### Crystals that contain sulfur: Poisson's ratio and Fermi velocity

I calculated the Poisson's ratio and Fermi velocity of 11 crystals that contain sulfur with LDA, using SIESTA 5.4.2, and the table lists the results.

```
crystal,Poisson's ratio,mean Fermi velocity (×10⁵ m/s)
NbS (I4_1md),0.280,4.774
WS2 (CdI2 type),0.219,4.500
CdHgS2 (P4/mmm),0.326,5.169
HgSnS2 (R-3m),0.416,5.699
TaS2 (R3m),0.254,2.901
SnS (WC type),0.356,7.141
SnS (NiAs type),0.315,6.667
NbS2 (CdI2 type),0.191,4.935
NbS (NiAs type),0.270,5.266
Ga2TeS (R-3m),0.336,8.793
NbS2 (R3m),0.278,2.640
```

Where one crystal has a higher Fermi velocity than another, its Poisson's ratio is usually higher too. The Poisson's ratio of NbS2 (CdI2 type) is lower than that of NbS2 (R3m) (0.191 against 0.278), even though NbS2 (CdI2 type) has the higher Fermi velocity (4.935 ×10⁵ m/s against 2.640 ×10⁵ m/s). The Fermi velocity ranges from 2.640 ×10⁵ m/s for NbS2 (R3m) to 8.793 ×10⁵ m/s for Ga2TeS. Among the crystals that contain tin, 3 in all, the Fermi velocity averages 6.502 ×10⁵ m/s. The remaining crystals average 4.872 ×10⁵ m/s.